Listed here are 9 crystals of space group Cm and their shear modulus, bulk modulus, volume per atom and maximum zone-centre phonon frequency without LO shift, each value calculated by UPET with PET-OMat-S.

| crystal | shear modulus (GPa) | bulk modulus (GPa) | volume per atom (Å³) | max. phonon at Γ, no LO shift (cm⁻¹) |
|---|---|---|---|---|
| Hf2NbVN4 | 128 | 233 | 11.0 | 646.21 |
| W3Si5Ge | 151 | 207 | 14.0 | 416.57 |
| Y3Sc2InN6 | 107 | 165 | 13.4 | 590.18 |
| Al2In6PN7 | 48 | 115 | 15.7 | 704.15 |
| Si4Ge3SnC2 | 56 | 95 | 17.3 | 705.72 |
| Ga5InAs2P4 | 41 | 66 | 22.7 | 353.85 |
| Cd3Cu3SeS5 | 14 | 61 | 22.1 | 300.34 |
| Ga5InSb3P3 | 32 | 53 | 26.1 | 330.22 |
| Al2In3SbAs4 | 28 | 52 | 28.3 | 328.84 |

Crystals with a higher shear modulus mostly have a higher maximum zone-centre phonon frequency without LO shift, with some exceptions. One exception: the shear modulus of W3Si5Ge is higher than that of Al2In6PN7, 151 GPa against 48 GPa, yet its maximum zone-centre phonon frequency without LO shift, 416.57 cm⁻¹, is lower than 704.15 cm⁻¹.

Mean maximum zone-centre phonon frequency without LO shift: 646.85 cm⁻¹ for the 3 crystals that contain nitrogen, 405.92 cm⁻¹ for the others. The highest maximum zone-centre phonon frequency without LO shift belongs to Si4Ge3SnC2 (705.72 cm⁻¹), the lowest maximum zone-centre phonon frequency without LO shift to Cd3Cu3SeS5 (300.34 cm⁻¹). Whether each crystal can be made is not shown by calculations of this kind, and some are known only on paper.